Calculated minimum direct gaps of crystals that contain barium

Below we give the minimum direct gaps for 7 crystals that contain barium, as calculated with HSE06@PBE in GPAW 26.7.0. The geometries stem from an earlier relaxation at the PBEsol level. The mean atomic mass column reflects the composition only and is not a result of the calculations.

| crystal | structure | minimum direct gap (eV) | mean atomic mass (u) |
|---|---|---|---|
| Ba2BiSbO6 | R-3 | 4.10 | 70.1 |
| BaSrO2 | P-6m2 | 4.48 | 64.2 |
| BaSeO4 | F-43m | 5.31 | 46.7 |
| BaTaSbO6 | F-43m | 4.56 | 59.6 |
| BaSrO2 | P4/mmm | 3.73 | 64.2 |
| BaS | NiAs type | 3.35 | 84.7 |
| Ba2Na2H3F3 | P-4m2 | 4.68 | 38.1 |

With 5.31 eV, BaSeO4 reaches the largest minimum direct gap of the set. BaS marks the other end with 3.35 eV. The minimum direct gap and the mean atomic mass run in opposite directions: where the minimum direct gap is larger, the mean atomic mass is usually lower. The trend does not hold for Ba2BiSbO6 and BaSrO2 (P4/mmm). Although the minimum direct gap of Ba2BiSbO6 is larger (4.10 eV against 3.73 eV), its mean atomic mass is higher (70.1 u against 64.2 u). These calculations do not show whether all of these crystals can be made, and some of them exist only on paper.